Calculated longitudinal speed of sound and shear modulus of crystals of space group Pm

The table below lists the longitudinal speed of sound and shear modulus of 13 crystals of space group Pm, which I calculated with PET-OMat-S in UPET.

```
crystal,longitudinal speed of sound (km/s),shear modulus (GPa)
Zn3Pt3Sn2,3.275,27.3
Mg3ZnCdTe5,3.495,13.4
Pt2Ir2SiGe3,4.458,72.5
PdRu3Ge4,5.281,74.8
Cu5Au3Sn8,3.430,25.7
CoPt2IrSi4,5.289,87.5
Ni3Pt5Si6Ge2,4.749,58.3
Ga2In2As3N,4.317,31.5
Co2Ni2SiGe,5.923,73.9
Pd4SiGe3,4.642,44.3
CoPtIr2Si4,5.309,87.1
AlGaIn8As8P2,4.250,28.5
Mg4TeSe2S,4.527,15.4
```

As a rule, though with some exceptions, I find a higher longitudinal speed of sound for crystals whose shear modulus is higher. The tendency does not hold for AlGaIn8As8P2 and Mg4TeSe2S. The shear modulus of AlGaIn8As8P2 is higher (28.5 GPa, against 15.4 GPa for Mg4TeSe2S). Its longitudinal speed of sound is lower (4.250 km/s, against 4.527 km/s). Co2Ni2SiGe has the highest longitudinal speed of sound in the table, at 5.923 km/s, while the lowest longitudinal speed of sound, 3.275 km/s, belongs to Zn3Pt3Sn2. The mean longitudinal speed of sound is 5.507 km/s among the 3 crystals that contain cobalt and 4.242 km/s among the others. Pt2Ir2SiGe3 and Co2Ni2SiGe have nearly the same shear modulus (72.5 GPa and 73.9 GPa), but clearly different longitudinal speeds of sound (4.458 km/s and 5.923 km/s).